### Crystals that contain rhodium: calculated basal-plane Drude plasma energy, volume per atom and basal-plane phonon-limited resistivity at 300 K

Calculations with PBEsol, run in the unnamed code, gave the basal-plane Drude plasma energy, volume per atom and basal-plane phonon-limited resistivity at 300 K of 7 crystals that contain rhodium, which are listed in the table. Unlike the other columns, the mean atomic mass did not come from the calculations. It followed directly from the formula.

| crystal | structure | basal-plane Drude plasma energy (eV) | volume per atom (Å³) | basal-plane phonon-limited resistivity at 300 K (μΩ cm) | mean atomic mass (u) |
|---|---|---|---|---|---|
| PdRhO2 | R-3m | 4.036 | 11.80 | 6.8 | 60.3 |
| RhRu2 | CdI2 type | 9.607 | 13.42 | 7.2 | 101.7 |
| RhO2 | rutile | 3.900 | 10.24 | 9.4 | 45.0 |
| Al2RhIr | P3m1 | 6.720 | 14.33 | 11.6 | 87.3 |
| PtRh3 | P-6m2 | 7.161 | 13.96 | 13.1 | 126.0 |
| LaRhGe3 | I4mm | 3.905 | 19.38 | 24.3 | 91.9 |
| SrRhGe3 | I4mm | 3.913 | 19.73 | 28.4 | 81.7 |

In this set, the basal-plane phonon-limited resistivity at 300 K was highest for SrRhGe3, with 28.4 μΩ cm, and lowest for PdRhO2, with 6.8 μΩ cm. A larger volume per atom tended to go with a higher basal-plane phonon-limited resistivity at 300 K in this set. The tendency did not hold for PdRhO2 and RhO2. Although the volume per atom of PdRhO2 was larger (11.80 Å³, compared with 10.24 Å³), its basal-plane phonon-limited resistivity at 300 K came out lower (6.8 μΩ cm, compared with 9.4 μΩ cm).